**Crystals of space group Pm: calculated band gap, volume per atom and maximum zone-centre phonon frequency without LO shift**

This table collects our PBE results for the band gap, volume per atom and maximum zone-centre phonon frequency without LO shift of 8 crystals of space group Pm. We run all calculations in VASP 6.6.1. PBE tends to underestimate band gaps compared with measurement.

```
crystal	band gap (eV)	volume per atom (Å³)	max. phonon at Γ, no LO shift (cm⁻¹)
Ga2BAsN4	0.448	10.6	1139
AlInB2N4	0.760	10.5	1144
ScAl7N8	3.825	11.1	792
Mg2ZnCdS4	2.190	23.0	347
Cs3KAg2As2	0.898	36.9	203
Mg2ZnCdTe4	1.389	33.6	252
AlGa2BiN4	0.000	13.4	665
ZrMoO5	0.812	14.1	840
```

We see maximum zone-centre phonon frequency without LO shift and volume per atom move in opposite directions in most rows: a crystal with a higher maximum zone-centre phonon frequency without LO shift usually has a smaller volume per atom. The tendency does not hold for ZrMoO5 and ScAl7N8. Although ZrMoO5 has the higher maximum zone-centre phonon frequency without LO shift of the two, 840 cm⁻¹ against 792 cm⁻¹, its volume per atom of 14.1 Å³ is larger than the 11.1 Å³ of ScAl7N8. AlInB2N4 has the highest maximum zone-centre phonon frequency without LO shift in the table, 1144 cm⁻¹, and Cs3KAg2As2 has the lowest maximum zone-centre phonon frequency without LO shift, 203 cm⁻¹.